Calculations with PBEsol in Quantum ESPRESSO yield the formation energy, Grüneisen parameter and Debye temperature of the 13 crystals of four elements in the table.

```
crystal      structure  formation energy (eV/atom)  Grüneisen parameter at 300 K  elastic Debye temperature (K)
CdHgSeS           P3m1                      −0.369                         0.385                            169
ScInSi2O7           C2                      −2.804                         0.437                            585
Al3SbAsP            Cm                      −0.350                         0.444                            372
Ca2MgC3N6         C2/m                      −0.853                         1.077                            441
Ba2CuIO2          R-3m                      −2.016                         1.090                            188
Li4Al4SiGe3      P-43m                      −0.280                         1.161                            522
BaMg2SbAs         C2/m                      −0.855                         1.260                            279
BaSrMg4Sb4        C2/m                      −0.773                         1.284                            258
K2MgZnF6         Fm-3m                      −2.932                         1.416                            475
SrCaBrN           P2/m                      −1.485                         1.603                            333
Cs2NaScF6        Fm-3m                      −3.343                         1.649                            281
LiMgPdSn         F-43m                      −0.617                         1.876                            332
BaCuSF          P4/nmm                      −2.089                         2.115                            299
```

Of the crystals listed, ScInSi2O7 has the highest Debye temperature, at 585 K, and CdHgSeS the lowest Debye temperature, at 169 K. The values of Debye temperature and Grüneisen parameter in the table appear unrelated.